**Comparison of crystals that contain copper by calculated band gap, density and mean nearest-neighbour distance**

Calculations with revPBE in SIESTA were carried out for 8 crystals that contain copper. The resulting band gap, density and mean nearest-neighbour distance are summarized in the table.

| crystal | structure | band gap (eV) | density (g/cm³) | mean nearest-neighbour distance (Å) |
|---|---|---|---|---|
| CuScO2 | P6_3/mmc | 2.388 | 4.37 | 1.94 |
| LaCuNCl | R3m | 2.122 | 4.27 | 2.09 |
| CuCl | zinc blende | 0.918 | 3.93 | 2.39 |
| Cu2O | Pn-3m | 0.371 | 5.77 | 1.88 |
| InCuPI | I2_12_12_1 | 0.358 | 4.69 | 2.52 |
| CuPt3 | Cu3Au type | 0.000 | 17.94 | 2.77 |
| GaCuAg5Sn | Pmm2 | 0.000 | 8.93 | 2.88 |
| Ni5CuBi2 | Amm2 | 0.000 | 10.48 | 2.57 |

An inverse relation between band gap and density is seen: the crystals with a larger band gap mostly show a lower density. An exception to this tendency is provided by CuScO2 and CuCl: CuScO2 has the larger band gap of the two (2.388 eV against 0.918 eV), yet its density (4.37 g/cm³) is higher than that of CuCl (3.93 g/cm³).

It is generally found that revPBE gives band gaps smaller than those measured. revPBE usually gives volumes slightly larger than measured, and thus densities that are slightly too low.